**Data memo: maximum atomic spin moment and maximum gap near the Fermi level of point defects in crystals that contain oxygen**

This table collects maximum atomic spin moment and maximum gap near the Fermi level for 8 point defects in crystals that contain oxygen, all obtained from LDA calculations in CP2K 2026.2. Structures: relaxed in advance with r2SCAN, not with the method used for these values.

```
crystal  crystal structure                               defect  max. spin moment of an atom (μB)  max. gap near the Fermi level (eV)
Mn2CrO4               C2/c            N-doped, cell of 28 atoms                             4.546                               0.275
CrGaO3                 R3c  Ga-on-Cr antisite, cell of 40 atoms                             3.026                               1.351
Pb2SO5                C2/m                             12.5% In                             0.715                               1.426
Mg6NiO8              Fm-3m    Mg interstitial, cell of 31 atoms                             0.778                               1.778
TiO2                  Pnma                             6.25% Sb                             0.214                               2.409
ScAlO3                 R32           Ge-doped, cell of 40 atoms                             0.483                               2.587
ZrO2              P4_2/nmc         Zr vacancy, cell of 23 atoms                             0.767                               2.975
ZnAl2O4             spinel           Cd-doped, cell of 56 atoms                             0.127                               3.271
```

The maximum gap near the Fermi level is largest for Cd-doped ZnAl2O4, at 3.271 eV, and smallest for N-doped Mn2CrO4, at 0.275 eV. Sorting by maximum gap near the Fermi level shows a tendency: a larger maximum gap near the Fermi level is usually paired with a smaller maximum atomic spin moment. One exception is the Zr vacancy in ZrO2 against TiO2 with 6.25% Sb: the Zr vacancy in ZrO2 has the larger maximum gap near the Fermi level (2.975 eV against 2.409 eV), yet its maximum atomic spin moment is larger (0.767 μB against 0.214 μB).